This table collects calculated longitudinal speed of sound, elastic constant C11, elastic constant C44 and maximum zone-centre phonon frequency without LO shift for 9 crystals that contain gold. The method throughout is PBE, and the program is the unnamed code.

```
crystal,structure,longitudinal speed of sound (km/s),C11 (GPa),C44 (GPa),"max. phonon at Γ, no LO shift (cm⁻¹)"
Co2Au,I4/mmm,4.344,245,81.2,246.9
InAuSb2,P-4m2,2.773,61,8.3,152.6
CuAuSn2,P-3m1,3.405,102,34.9,190.2
InAuSn2,P-3m1,2.570,64,12.9,123.8
InAuSb2,R3m,2.683,55,2.0,154.5
AuRhSn2,P-3m1,3.748,133,42.9,194.2
AuPS4,I-4,3.094,51,17.7,505.7
TiAu2MoO6,P4/mmm,5.298,310,28.4,708.6
Ni2AuSn,P4/mmm,4.092,219,68.0,200.8
```

As a rule, crystals with a higher longitudinal speed of sound also have a higher elastic constant C44, though the tendency is not strict. One exception is TiAu2MoO6. Its longitudinal speed of sound is higher than that of AuRhSn2 (5.298 km/s against 3.748 km/s), yet its elastic constant C44 is lower (28.4 GPa against 42.9 GPa).